Each row of the table is one of 15 point defects in crystals that contain tin. The columns hold distance to the site's neighbours and maximum gap near the Fermi level, and these were computed in VASP with r2SCAN.

<table>
<tr><th>crystal</th><th>crystal structure</th><th>defect</th><th>mean distance to neighbours (Å)</th><th>max. gap near the Fermi level (eV)</th></tr>
<tr><td>SnPb4S5</td><td>Immm</td><td>25% Li</td><td>2.8333</td><td>0.406</td></tr>
<tr><td>Sn2SeS3</td><td>Imm2</td><td>Cl-doped, cell of 24 atoms</td><td>2.7914</td><td>0.890</td></tr>
<tr><td>GeSnTeS</td><td>R3m</td><td>In-doped, cell of 28 atoms</td><td>2.7830</td><td>0.446</td></tr>
<tr><td>PtSnSe4</td><td>–</td><td>16.7% Al, sheet</td><td>2.5720</td><td>1.038</td></tr>
<tr><td>GeSnSe3S</td><td>–</td><td>25% Al, sheet</td><td>2.5546</td><td>0.542</td></tr>
<tr><td>SnSeS</td><td>C2</td><td>Al-doped, cell of 24 atoms</td><td>2.5485</td><td>0.658</td></tr>
<tr><td>Sr2SnS4</td><td>Ama2</td><td>Ga-doped, cell of 28 atoms</td><td>2.2949</td><td>2.991</td></tr>
<tr><td>SnO2</td><td>P4_2/mnm</td><td>Be-doped, cell of 24 atoms</td><td>2.1348</td><td>2.262</td></tr>
<tr><td>Mg4SiSnO8</td><td>F-43m</td><td>6.25% P</td><td>2.1096</td><td>0.918</td></tr>
<tr><td>ZnSnF6</td><td>R-3</td><td>Pb-doped, cell of 32 atoms</td><td>2.0810</td><td>3.329</td></tr>
<tr><td>Si4SnC5</td><td>Cm</td><td>Ge-doped, cell of 30 atoms</td><td>1.9808</td><td>1.413</td></tr>
<tr><td>Si2GeSnO8</td><td>Pm</td><td>12.5% N</td><td>1.8604</td><td>1.643</td></tr>
<tr><td>Si5SnC6</td><td>Cm</td><td>B-doped, cell of 36 atoms</td><td>1.8016</td><td>2.329</td></tr>
<tr><td>Si5SnN8</td><td>Pm</td><td>6.25% O</td><td>1.6814</td><td>1.673</td></tr>
<tr><td>Si3Sn3N8</td><td>Pm</td><td>B-doped, cell of 28 atoms</td><td>1.6350</td><td>1.688</td></tr>
</table>

On the whole, a larger maximum gap near the Fermi level goes with a smaller distance to the site's neighbours in this table. A few crystals may not follow this. The tendency does not hold everywhere. Take Ga-doped Sr2SnS4 and Si2GeSnO8 with 12.5% N. The maximum gap near the Fermi level of Ga-doped Sr2SnS4 is 2.991 eV and that of Si2GeSnO8 with 12.5% N is 1.643 eV, so Ga-doped Sr2SnS4 has the larger maximum gap near the Fermi level. Even so, the distance to the site's neighbours of Ga-doped Sr2SnS4 is larger than that of Si2GeSnO8 with 12.5% N, 2.2949 Å compared with 1.8604 Å. The largest distance to the site's neighbours in this set belongs to SnPb4S5 with 25% Li, and the smallest distance to the site's neighbours belongs to B-doped Si3Sn3N8. Their values are 2.8333 Å and 1.6350 Å.